### Computed minimum direct gap, ionisation energy and electron affinity of selected films that contain potassium

The following entries cover 6 films that contain potassium. Their minimum direct gap, ionisation energy and electron affinity are calculated values, obtained with PBEsol in CP2K 2026.2. The geometries were taken from an earlier relaxation with r2SCAN.

| crystal | crystal structure | film | minimum direct gap (eV) | ionisation energy (eV) | electron affinity (eV) |
|---|---|---|---|---|---|
| KSeCN(010) | Pbcm | 13.4 Å | 3.62 | 5.483 | 1.88 |
| RbK2Cl3(010) | Immm | 9.5 Å | 4.86 | 6.131 | 1.28 |
| CsKF2(110) | P4/mmm | 11.4 Å | 4.62 | 5.231 | 0.61 |
| KLaTiO4(100) | P4/nmm | 9.5 Å | 2.54 | 4.427 | 1.93 |
| KLuS2(11-20) | R-3m | 8.0 Å | 2.57 | 4.624 | 2.06 |
| KClO3(010) | P2_1/m | 8.4 Å | 5.07 | 6.592 | 1.52 |

There is a general tendency for the electron affinity to be smaller in crystals with a larger minimum direct gap. Compared with CsKF2(110), KClO3(010) has the larger minimum direct gap (5.07 eV against 4.62 eV) and yet the larger electron affinity (1.52 eV against 0.61 eV).